## Results for crystals that contain vanadium: effective electron mass and band gap

We computed effective electron mass and band gap with r2SCAN in VASP 6.6.1 for 8 crystals that contain vanadium, and the table gives the results. Before these calculations, the crystal structures were relaxed with a different method, PBEsol. The mean atomic mass column is not a result of the calculations but follows from the formula.

<table>
<tr><th>crystal</th><th>structure</th><th>electron mass (mₑ)</th><th>mean atomic mass (u)</th><th>band gap (eV)</th></tr>
<tr><td>LuVO4</td><td>I4_1/a</td><td>2.28</td><td>48.32</td><td>2.9</td></tr>
<tr><td>VBS4</td><td>I-4</td><td>0.83</td><td>31.67</td><td>0.8</td></tr>
<tr><td>YV2BiO8</td><td>I-4</td><td>2.32</td><td>43.98</td><td>2.7</td></tr>
<tr><td>VGeO4</td><td>P-42_1m</td><td>2.11</td><td>31.26</td><td>0.7</td></tr>
<tr><td>Ta2NbVO10</td><td>Pm</td><td>2.66</td><td>47.55</td><td>1.8</td></tr>
<tr><td>Lu2VPO8</td><td>I-4m2</td><td>1.86</td><td>46.65</td><td>3.4</td></tr>
<tr><td>NaV4SbO12</td><td>P-1</td><td>3.52</td><td>30.03</td><td>1.5</td></tr>
<tr><td>VCd2BO6</td><td>R3</td><td>1.23</td><td>38.26</td><td>2.5</td></tr>
</table>

Knowing the effective electron mass of a crystal here tells you little about its mean atomic mass. The effective electron mass runs from 0.83 mₑ for VBS4 up to 3.52 mₑ for NaV4SbO12.